Table of volume per atom, density and formation energy for crystals that contain scandium

The table lists the volume per atom, density and formation energy of 9 crystals that contain scandium, calculated with PBE in SIESTA 5.4.2. The mean atomic masses are determined by the formulas, not by the calculations.

| crystal | mean atomic mass (u) | volume per atom (Å³) | density (g/cm³) | formation energy (eV/atom) |
|---|---|---|---|---|
| Y2Sc3InP6 (Cm) | 51.1 | 20.72 | 4.10 | -1.263 |
| ScHf3N (Cmcm) | 118.9 | 18.63 | 10.60 | -0.772 |
| Y2Sc3In2N7 (Imm2) | 45.7 | 13.02 | 5.83 | -1.381 |
| Y2Sc3N5 (Immm) | 38.3 | 12.90 | 4.93 | -1.998 |
| ScGa2InO6 (P3m1) | 39.5 | 12.05 | 5.45 | -2.206 |
| Mg3ScGaO6 (R3m) | 25.8 | 12.00 | 3.57 | -2.699 |
| Sc2AlInN4 (R3m) | 36.0 | 11.23 | 5.32 | -1.291 |
| ScGa3O6 (Cm) | 35.0 | 11.09 | 5.24 | -2.203 |
| ScGaO3 (Pnma) | 32.5 | 10.48 | 5.15 | -2.670 |

In most of the table, where the formation energy is higher, the mean atomic mass is higher as well. Sc2AlInN4 and ScGa2InO6 run against this tendency. Although the formation energy of Sc2AlInN4 is higher, -1.291 eV/atom as against -2.206 eV/atom, its mean atomic mass (36.0 u) is lower than that of ScGa2InO6 (39.5 u). The formation energy ranges from -2.699 eV/atom for Mg3ScGaO6 to -0.772 eV/atom for ScHf3N. Among the 4 crystals that contain oxygen, the formation energy averages -2.444 eV/atom, and among the others it averages -1.341 eV/atom.